**Comparing crystals of space group P4mm that contain ruthenium by Drude plasma energy and lattice parameter c**

In this example, VASP and r2SCAN were used to calculate the Drude plasma energy and lattice parameter c for 11 crystals of space group P4mm that contain ruthenium, and the results are collected in the table below. Strictly speaking, the mean atomic mass is not a result of these calculations but a value that follows from the formula.

<table>
<tr><th>crystal</th><th>Drude plasma energy (eV)</th><th>mean atomic mass (u)</th><th>c (Å)</th></tr>
<tr><td>Ta2CuRu</td><td>3.83</td><td>131.63</td><td>5.9615</td></tr>
<tr><td>VIrRuGe</td><td>5.87</td><td>104.22</td><td>6.7176</td></tr>
<tr><td>TiIrRuW</td><td>4.40</td><td>131.25</td><td>6.5178</td></tr>
<tr><td>TaAlRhRu</td><td>4.98</td><td>102.98</td><td>6.4465</td></tr>
<tr><td>TiCuRuW</td><td>3.65</td><td>99.08</td><td>5.8755</td></tr>
<tr><td>IrRuSiGe</td><td>5.91</td><td>98.50</td><td>6.4257</td></tr>
<tr><td>NbAlRhRu</td><td>4.86</td><td>80.97</td><td>6.4323</td></tr>
<tr><td>TaCuRhRu</td><td>3.98</td><td>112.12</td><td>5.7096</td></tr>
<tr><td>AlRhRuW</td><td>6.01</td><td>103.70</td><td>6.8039</td></tr>
<tr><td>NbGaRhRu</td><td>4.73</td><td>91.65</td><td>6.4381</td></tr>
<tr><td>Ti2CuRu</td><td>3.99</td><td>65.09</td><td>5.7571</td></tr>
</table>

One trend stands out: when the Drude plasma energy is higher, the lattice parameter c is in most cases larger too. Exceptions do occur, such as IrRuSiGe compared with TiIrRuW. With 5.91 eV against 4.40 eV, IrRuSiGe has the higher Drude plasma energy, but its lattice parameter c (6.4257 Å) is smaller than that of TiIrRuW (6.5178 Å). Splitting the table into two groups helps. Those that contain copper, 4 crystals in all, average 3.86 eV in Drude plasma energy, compared with 5.25 eV for the rest. A quick scan shows that the Drude plasma energy ranges from 3.65 eV for TiCuRuW up to 6.01 eV for AlRhRuW.

One caution: a calculation like this cannot show that all of these crystals can be made, and some of them exist only on paper.